Density of states near the Fermi level and mean nearest-neighbour distance of crystals of space group P3m1 that contain carbon from calculation

We calculated the density of states near the Fermi level and mean nearest-neighbour distance of 9 crystals of space group P3m1 that contain carbon with AM05 in VASP, and the table collects the results. Unlike the other columns, the mean atomic mass comes directly from the formula, not from the calculations.

| crystal | mean atomic mass (u) | DOS within 0.2 eV of the Fermi level (states/eV per atom) | mean nearest-neighbour distance (Å) |
|---|---|---|---|
| SnGeSiC | 57.86 | 0.067 | 2.103 |
| NbMoSiC | 57.24 | 0.685 | 2.289 |
| NbVCN | 42.47 | 0.506 | 2.099 |
| WMoSiC | 79.97 | 0.348 | 2.272 |
| Si2Ge2PbC | 70.11 | 0.283 | 2.274 |
| NbAlCO | 36.97 | 0.205 | 1.948 |
| Ge3C | 57.48 | 0.138 | 2.151 |
| TiGeSnC | 62.80 | 0.688 | 2.184 |
| NbVCO | 42.96 | 0.495 | 2.104 |

- A higher mean atomic mass tends to go with a larger mean nearest-neighbour distance in this table.
- For TiGeSnC and NbMoSiC, the mean atomic mass is 62.80 u and 57.24 u, and the mean nearest-neighbour distance is 2.184 Å and 2.289 Å. Here the crystal with the higher mean atomic mass has the smaller mean nearest-neighbour distance, against the tendency.
- The largest mean nearest-neighbour distance belongs to NbMoSiC, at 2.289 Å. The smallest belongs to NbAlCO, at 1.948 Å.